Using SevenNet 0.13.0 with SevenNet-0, the surface energy and mean nearest-neighbour distance of 19 films that contain oxygen were calculated, and they are listed in the following table.

| crystal | crystal structure | film | surface energy (J/m²) | mean nearest-neighbour distance (Å) |
|---|---|---|---|---|
| ZrSiO4(110) | I4_1/amd | 7.0 Å | 1.127 | 1.735 |
| Ge2N2O(010) | Cmc2_1 | 8.7 Å | 1.458 | 1.783 |
| Al2O3(100) | C2/m | 11.6 Å | 0.586 | 1.800 |
| VO2(001) | rutile | 4.3 Å | 1.423 | 1.807 |
| Li4TaAlO6(010) | Amm2 | 5.2 Å | 0.482 | 1.864 |
| GeO2(100) | rutile | 6.7 Å | 0.779 | 1.868 |
| TiAlO3(11-20) | R-3 | 9.9 Å | 1.228 | 1.870 |
| ScAlO3(11-20) | R3c | 5.1 Å | 1.314 | 1.887 |
| GaCuO2(10-10) | P6_3/mmc | 10.5 Å | 0.590 | 1.889 |
| ZnO(10-10) | wurtzite | 5.6 Å | 0.754 | 1.901 |
| TiNbO4(100) | Cmmm | 13.2 Å | 0.788 | 1.935 |
| Ta2O5(010) | Pmmn | 6.5 Å | 0.610 | 1.940 |
| TiSnO4(100) | I-4m2 | 5.7 Å | 0.608 | 1.941 |
| ZrTiO4(001) | P2/c | 10.2 Å | 0.931 | 1.945 |
| LaAlO3(11-20) | R-3c | 8.0 Å | 1.184 | 1.971 |
| SnO2(0001) | P3_121 | 8.5 Å | 0.427 | 1.971 |
| ZrHfO4(001) | P2_1/c | 5.3 Å | 1.128 | 1.976 |
| HfSn3O8(010) | Cmmm | 6.9 Å | 0.899 | 2.021 |
| LaInO(100) | P4/nmm | 4.0 Å | 0.625 | 2.538 |

The mean nearest-neighbour distance of LaInO(100), 2.538 Å, is the largest value in the table, and that of ZrSiO4(110), 1.735 Å, is the smallest. The mean nearest-neighbour distance does not follow the surface energy in any clear way for these crystals.